## Calculated volume per atom, maximum zone-centre phonon frequency without LO shift and formation energy for crystals of space group P3m1

I ran MACE-MPA-0 calculations in MACE for 15 crystals of space group P3m1, and the table gives the resulting volume per atom, maximum zone-centre phonon frequency without LO shift and formation energy.

| crystal | volume per atom (Å³) | max. phonon at Γ, no LO shift (cm⁻¹) | formation energy (eV/atom) |
|---|---|---|---|
| HfCdSb2 | 30.99 | 144.5 | -0.0054 |
| Hg5PbSe6 | 32.60 | 151.8 | -0.2378 |
| InNiCu | 14.62 | 191.4 | 0.0501 |
| Ge5Pb | 26.12 | 248.3 | 0.1301 |
| Ba3SrTaNbSe9 | 31.89 | 252.2 | -1.3230 |
| ZnCd2S3 | 24.20 | 302.5 | -0.6754 |
| ZnCu3S4 | 18.58 | 307.7 | -0.3224 |
| AlTlAsP | 25.54 | 351.4 | -0.1464 |
| HfMoN | 13.40 | 435.5 | -0.7716 |
| AlIn2P2N | 20.78 | 495.6 | -0.1671 |
| HfCr5CN5 | 8.94 | 554.5 | -0.4945 |
| LiAlS2 | 20.09 | 559.6 | -1.1385 |
| ZrNbWC3 | 11.52 | 588.5 | -0.4602 |
| HfSi3Ge2C2 | 15.08 | 771.5 | 0.0296 |
| ZrSi3Ge2C2 | 15.13 | 777.0 | 0.0026 |

Ge5Pb had the highest formation energy in the table (0.1301 eV/atom), and Ba3SrTaNbSe9 had the lowest formation energy (-1.3230 eV/atom). I could not see any clear link between the formation energy and the maximum zone-centre phonon frequency without LO shift in these results. The 3 crystals that contain germanium had a mean formation energy of 0.0541 eV/atom, against -0.4743 eV/atom for the rest.